**Crystals that contain niobium: calculated Fermi velocity, density, mean nearest-neighbour distance and density of states near the Fermi level**

For 9 crystals that contain niobium, the Fermi velocity, density, mean nearest-neighbour distance and density of states near the Fermi level listed here were calculated with r2SCAN, using GPAW 26.7.0.

```
crystal	structure	mean Fermi velocity (×10⁵ m/s)	density (g/cm³)	mean nearest-neighbour distance (Å)	DOS within 0.2 eV of the Fermi level (states/eV per atom)
NbPd3	I4/mmm	4.7	11.16	2.7638	0.457
NbAs2	I4/mmm	8.4	8.03	2.7607	0.454
NbRh	Pmma	4.2	10.28	2.7468	0.951
NbRe2Mo	C2/m	6.5	14.88	2.7237	0.686
NbSi	Cmmm	7.9	6.39	2.5925	0.479
NbMn	R-3m	5.0	8.28	2.5840	0.856
NbVSi2	R-3m	4.0	5.29	2.4753	0.786
NbGeSnC	Pmm2	4.3	6.28	2.2494	0.536
NbCrC	P3m1	3.9	7.30	2.0464	0.475
```

At the top of the range in mean nearest-neighbour distance stands NbPd3 with 2.7638 Å, while NbCrC, with 2.0464 Å, sits at the bottom. Broadly, the mean nearest-neighbour distance and the density move in the same direction: the larger the one, the higher the other, with some exceptions. Against this tendency, NbAs2 has a larger mean nearest-neighbour distance than NbRe2Mo (2.7607 Å against 2.7237 Å) but a lower density (8.03 g/cm³ against 14.88 g/cm³). Despite almost equal mean nearest-neighbour distances, 2.7468 Å for NbRh and 2.7237 Å for NbRe2Mo, the two differ clearly in density: 10.28 g/cm³ against 14.88 g/cm³.